The table below lists the minimum direct gap, electron affinity and ionisation energy of 9 sheets that contain tungsten. I calculated all values with LDA in GPAW. Before these calculations, I relaxed the crystal structures with rev-vdW-DF2.

| crystal | form | minimum direct gap (eV) | electron affinity (eV) | ionisation energy (eV) |
|---|---|---|---|---|
| WS2 | 5 layers | 1.82 | 4.360 | 5.41 |
| WO2 | parallel, O over a hollow | 1.65 | 5.343 | 6.51 |
| WMoS4 | 2 layers | 1.63 | 4.452 | 5.66 |
| WSe2 | 5 layers | 1.53 | 4.113 | 5.14 |
| WMoTe2Se2 | single layer | 1.26 | 3.823 | 5.08 |
| WTeSe | 2 layers | 1.14 | 3.790 | 4.91 |
| WTe2 | parallel, Te over Te | 1.07 | 3.865 | 4.94 |
| W2Te3Se | 2 layers | 1.04 | 4.089 | 5.10 |
| WMoTe4 | 3 layers | 0.92 | 4.111 | 4.99 |

A higher ionisation energy usually goes with a larger electron affinity here. Compare WMoTe2Se2 with WTe2. Although WMoTe2Se2 has the higher ionisation energy, 5.08 eV against 4.94 eV, its electron affinity of 3.823 eV is smaller than that of WTe2, 3.865 eV. The mean electron affinity is 3.936 eV for the 5 crystals that contain tellurium and 4.567 eV for all other crystals here.